A comparison of crystals of space group C2/m by mean nearest-neighbour distance, density and Fermi velocity

For this report I calculated the mean nearest-neighbour distance, density and Fermi velocity of 6 crystals of space group C2/m with LDA, using VASP, and the results are collected in the table. The column with the mean atomic mass only depends on the formula, so it is not a calculated result.

```
crystal  mean nearest-neighbour distance (Å)  density (g/cm³)  mean Fermi velocity (×10⁵ m/s)  mean atomic mass (u)
MnFe3                                  2.392              9.5                             2.9                 55.62
FeCoNi2                                2.417              9.5                             2.6                 58.04
NiCu                                   2.417              9.7                             2.4                 61.12
CoNi2Ru                                2.460             10.7                             2.2                 69.35
NiRu                                   2.501             11.4                             3.4                 79.88
InNiPt2                                2.666             15.9                             4.1                140.92
```

There is a rough trend in the table. The crystals with a higher mean atomic mass usually also have a higher density.